## Calculated band gap and volume per atom for crystals of space group P3_121

Below are the band gap and volume per atom for 8 crystals of space group P3_121, calculated with PBEsol as implemented in SIESTA 5.4.2.

| crystal | band gap (eV) | volume per atom (Å³) |
|---|---|---|
| GeO2 | 2.959 | 13.2 |
| ZnPbO2 | 1.768 | 15.5 |
| SnO2 | 1.346 | 15.6 |
| BaZnO2 | 2.515 | 16.6 |
| TiO2 | 3.407 | 19.6 |
| Se | 0.252 | 24.4 |
| HgTe | 0.327 | 29.8 |
| Te | 0.000 | 32.5 |

Looking at the volume per atom, the extremes are Te at 32.5 Å³ and GeO2 at 13.2 Å³. The volume per atom and the band gap broadly run against each other here: where the first is larger, the second is usually smaller. One pair that goes against the trend is TiO2 and ZnPbO2. The volume per atom is 19.6 Å³ for TiO2 and 15.5 Å³ for ZnPbO2, while the band gap is 3.407 eV and 1.768 eV, so the band gap of TiO2 is larger despite its larger volume per atom. Taking only the 5 crystals that contain oxygen, the average volume per atom is 16.1 Å³, compared with 28.9 Å³ for those that do not.